Films that contain arsenic: surface energy, minimum direct gap and electron affinity

We calculate the surface energy, minimum direct gap and electron affinity of 17 films that contain arsenic with PBEsol, using Quantum ESPRESSO, and collect the results below.

```
crystal             crystal structure    film  surface energy (J/m²)  minimum direct gap (eV)  electron affinity (eV)
AlGa4As4P(100)                  I-4m2   8.0 Å                    0.7                     1.27                   4.145
AlGaInAs3(010)                   Imm2   8.2 Å                    0.7                     1.15                   4.086
Al3In2As5(100)                  I-4m2   8.3 Å                    0.7                     1.29                   4.174
SrZn2SbAs(11-20)                 P3m1   8.7 Å                    0.5                     0.72                   3.142
BaCdAsF(100)                   P4/nmm  10.9 Å                    0.7                     0.92                   2.760
Ga3AsPN(010)                       Cm   3.7 Å                    0.6                     2.20                   3.630
Al3As2P(11-20)                   P3m1   9.9 Å                    0.9                     0.97                   4.699
Al3Ga2As4P(100)                 I-4m2   6.0 Å                    0.8                     0.60                   5.074
AlAs(11-20)                  wurtzite  18.0 Å                    0.7                     1.52                   3.923
Al5As4P(100)                     Imm2   8.0 Å                    0.8                     1.16                   4.316
Al3Ga2InAs6(010)                   Cm  12.2 Å                    0.7                     1.19                   4.289
Al2GaAsP2(010)                   Imm2  17.6 Å                    1.0                     1.47                   4.444
AlGa3As3P(010)                     Cm   6.0 Å                    0.8                     0.43                   4.990
Al4SbAs2P(11-20)                  R3m  10.2 Å                    0.7                     0.78                   4.637
GaAs(11-20)                  wurtzite  10.0 Å                    0.6                     1.29                   3.921
GaIn4As4P(100)                  I-4m2   6.3 Å                    0.6                     0.73                   4.666
AlGa2In2As5(11-20)                R3m   4.1 Å                    0.5                     1.73                   3.704
```

A higher surface energy usually goes with a larger electron affinity in this set. AlGa4As4P(100) and GaIn4As4P(100) go the other way. AlGa4As4P(100) has the higher surface energy, 0.7 J/m² against 0.6 J/m², and still its electron affinity is smaller, 4.145 eV against 4.666 eV. Crystals that contain phosphorus, 9 in all, average 4.511 eV in electron affinity, against 3.750 eV for the remainder. At 5.074 eV, the electron affinity of Al3Ga2As4P(100) is the largest in the set. BaCdAsF(100) has the smallest, 2.760 eV.